Using the unnamed code, I obtained the band gap, mean nearest-neighbour distance and density of 8 crystals that contain sodium at the PBE+D4 level. These calculated values are listed in the table. The mean atomic mass column requires no calculation, as it is determined by the formula of each crystal.

| crystal | band gap (eV) | mean nearest-neighbour distance (Å) | mean atomic mass (u) | density (g/cm³) |
|---|---|---|---|---|
| Na2S (P6_3/mmc) | 1.761 | 2.8290 | 26 | 2.142 |
| RbNaH2O2 (Pm) | 2.566 | 1.4991 | 24 | 2.372 |
| Na2O (P6_3/mmc) | 1.621 | 2.4048 | 21 | 2.558 |
| CsRbNa2H4O4 (Cm) | 2.443 | 1.4940 | 28 | 2.601 |
| CsNaH2O2 (Pm) | 2.533 | 1.5174 | 32 | 2.766 |
| NaCuH2O2 (C2) | 1.933 | 1.3480 | 20 | 2.939 |
| Na2Se (P6_3/mmc) | 1.144 | 2.9516 | 42 | 3.053 |
| Na2Te (P6_3/mmc) | 1.020 | 3.1568 | 58 | 3.521 |

As a rule, though not without exception, a crystal with a larger band gap has a smaller mean nearest-neighbour distance here. This does not hold for RbNaH2O2 and NaCuH2O2. Although RbNaH2O2 has the larger band gap (2.566 eV against 1.933 eV), its mean nearest-neighbour distance (1.4991 Å) is larger than that of NaCuH2O2 (1.3480 Å).

It is well established that PBE+D4 tends to give band gaps below the measured values.